The data cover 7 films that contain calcium. For each one the table gives the surface energy, mean nearest-neighbour distance and work function. We calculated them with PBE, using GPAW.

| crystal | crystal structure | film | surface energy (J/m²) | mean nearest-neighbour distance (Å) | work function (eV) |
|---|---|---|---|---|---|
| CaAl2GaAs(11-20) | P3m1 | 6.3 Å | 0.657 | 2.6827 | 4.0 |
| SrCa(110) | P4/mmm | 14.4 Å | 0.395 | 4.0146 | 2.7 |
| CaCo2Ge2(101) | I4/mmm | 7.4 Å | 1.411 | 2.3715 | 4.3 |
| Sr3Ca(111) | Cu3Au type | 3.4 Å | 0.378 | 4.1760 | 2.7 |
| CaGe2(11-20) | CdI2 type | 10.1 Å | 0.657 | 2.7301 | 4.0 |
| CaAlSi(11-20) | P-6m2 | 8.4 Å | 0.993 | 2.6869 | 4.1 |
| Ca6MgAu(010) | C2/m | 8.7 Å | 0.357 | 3.1355 | 2.8 |

The table shows a trend. Where the mean nearest-neighbour distance is larger, the work function is mostly smaller. Compare CaAlSi(11-20) and CaAl2GaAs(11-20). CaAlSi(11-20) has the larger mean nearest-neighbour distance, 2.6869 Å against 2.6827 Å. But its work function is larger, 4.1 eV against 4.0 eV.